# Films with (0001) faces: surface energy, mean nearest-neighbour distance and density of states near the Fermi level

This table holds calculated surface energy, mean nearest-neighbour distance and density of states near the Fermi level for 8 films with (0001) faces. The method is LDA, and the program is Quantum ESPRESSO.

\begin{tabular}{lrrrrr}
\hline
crystal & crystal structure & film & surface energy (J/m²) & mean nearest-neighbour distance (Å) & DOS within 0.2 eV of the Fermi level (states/eV per atom) \\
\hline
Mo2P2O(0001) & R-3m & 18.6 Å & 1.085 & 2.048 & 0.76 \\
Ru(0001) & hcp & 6.4 Å & 3.108 & 2.557 & 0.89 \\
AlCoW(0001) & P3\_112 & 6.4 Å & 2.086 & 2.428 & 0.59 \\
LiHg3(0001) & P6\_3/mmc & 7.1 Å & 0.649 & 3.000 & 0.40 \\
Ru3Mo(0001) & P6\_3/mmc & 8.6 Å & 2.933 & 2.528 & 0.99 \\
Ti(0001) & hcp & 20.4 Å & 2.248 & 2.747 & 1.29 \\
MnW3(0001) & R-3m & 5.3 Å & 3.554 & 2.438 & 0.85 \\
Ti2O3(0001) & R-3c & 4.6 Å & 1.573 & 1.852 & 0.59 \\
\hline
\end{tabular}

- Crystals with a higher density of states near the Fermi level mostly have a higher surface energy as well.
- Ti(0001) and MnW3(0001) break the pattern. The density of states near the Fermi level of Ti(0001) is higher (1.29 states/eV per atom against 0.85 states/eV per atom), but its surface energy is lower (2.248 J/m² against 3.554 J/m²).
- The highest density of states near the Fermi level belongs to Ti(0001) (1.29 states/eV per atom), the lowest to LiHg3(0001) (0.40 states/eV per atom).